## Densities of states near the Fermi level across a set of crystals of the CsCl type

For 6 crystals of the CsCl type, we calculated the densities of states near the Fermi level with r2SCAN in GPAW 26.7.0, and the results are listed in the table. The crystal structures were relaxed beforehand with a different method, PBE. The mean atomic mass follows from the formula of each crystal and was not calculated.

| crystal | mean atomic mass (u) | DOS within 0.2 eV of the Fermi level (states/eV per atom) |
|---|---|---|
| AlCo | 42.96 | 0.4 |
| BeNi | 33.85 | 0.5 |
| MnNi | 56.82 | 0.5 |
| MgRh | 63.61 | 0.5 |
| NiPt | 126.89 | 1.5 |
| TiAu | 122.42 | 1.7 |

The highest density of states near the Fermi level in the table belongs to TiAu, at 1.7 states/eV per atom, and the lowest to AlCo, at 0.4 states/eV per atom. In most cases, going to a crystal with a higher mean atomic mass also brings a higher density of states near the Fermi level. AlCo and BeNi run against this: AlCo has the higher mean atomic mass (42.96 u against 33.85 u), yet its density of states near the Fermi level is lower (0.4 states/eV per atom against 0.5 states/eV per atom).